Computed minimum direct gap and effective electron mass for crystals of space group Imm2

Below are 15 crystals of space group Imm2 with their minimum direct gap and effective electron mass, calculated with PBEsol using VASP 6.6.1. The geometries used here had been relaxed with PBE first. The mean atomic mass is not a calculated result. It follows from the formula.

```
crystal    mean atomic mass (u)  minimum direct gap (eV)  electron mass (mₑ)
Cd3TeSeS                   96.0                     0.32               0.045
Zn3SO2                     43.4                     0.36               0.109
BeCd2Se2S                  70.6                     0.98               0.125
Li3GeC2                    19.6                     1.16               0.795
Li3SiC2                    12.2                     1.25               0.843
Hf3Si3N8                   52.3                     1.34               0.479
HfGeSn2O8                  51.4                     1.38               0.244
HfTi2GeO8                  39.6                     1.39               0.870
ZrTi2GeO8                  32.3                     1.40               0.878
Si3Ge3N8                   29.6                     1.99               0.377
Zr2HfGeO8                  46.8                     2.03               0.620
ZrHfTi2O8                  41.1                     2.40               1.234
HfAl2PbO6                  53.6                     3.27               1.103
BaHfAl2O6                  46.6                     3.77               1.496
SrHfAl2O6                  41.6                     3.95               1.162
```

As a rule, a larger minimum direct gap comes with a larger effective electron mass here, with some exceptions. The tendency does not hold for Si3Ge3N8 and Li3SiC2. With 1.99 eV, Si3Ge3N8 has a larger minimum direct gap than Li3SiC2 (1.25 eV), while its effective electron mass, 0.377 mₑ, is smaller than that of Li3SiC2 (0.843 mₑ). Of all entries, SrHfAl2O6 has the largest minimum direct gap (3.95 eV) and Cd3TeSeS the smallest minimum direct gap (0.32 eV).